Results for crystals that contain barium: minimum direct gaps

The values below are minimum direct gaps of 16 crystals that contain barium, computed with HSE06@PBE as implemented in GPAW 26.7.0. Before these calculations, all structures had been relaxed with PBE. The column for mean atomic mass is derived from the formula alone.

| crystal | structure | minimum direct gap (eV) | mean atomic mass (u) |
|---|---|---|---|
| BaCNClO | P2_1/m | 6.751 | 43.0 |
| BaCO3 | R3m | 6.314 | 39.5 |
| Ba3CaCl8 | Pm-3m | 5.967 | 61.3 |
| BaSrHf2O6 | I-42m | 5.616 | 67.8 |
| BaCaZr2O6 | I-42m | 5.527 | 45.6 |
| BaCaYNbO6 | F-43m | 4.851 | 45.5 |
| BaHf2PbO6 | P4/mmm | 4.817 | 79.8 |
| Ba2I2O | Cmmm | 3.618 | 108.9 |
| Ba2Bi2O5 | P2_1/c | 3.078 | 85.8 |
| BaSn2PbO6 | I-42m | 2.655 | 67.8 |
| BaPt2S3 | P4_12_12 | 2.316 | 103.9 |
| BaSeS | Cc | 2.063 | 82.8 |
| CsBa2AsCl2 | P-6m2 | 1.677 | 92.2 |
| BaAg2Se2 | I4/mmm | 1.407 | 102.2 |
| Ba3WS6 | Fm-3m | 1.053 | 78.8 |
| BaLiBi | P-62m | 1.039 | 117.8 |

Where the mean atomic mass is higher, the minimum direct gap is usually smaller. Compare Ba2I2O and Ba3WS6: the mean atomic mass is 108.9 u for Ba2I2O and 78.8 u for Ba3WS6, yet the minimum direct gap of Ba2I2O, 3.618 eV, is larger than that of Ba3WS6, 1.053 eV. The results say nothing about whether all of these crystals can be made, and some of them exist only on paper.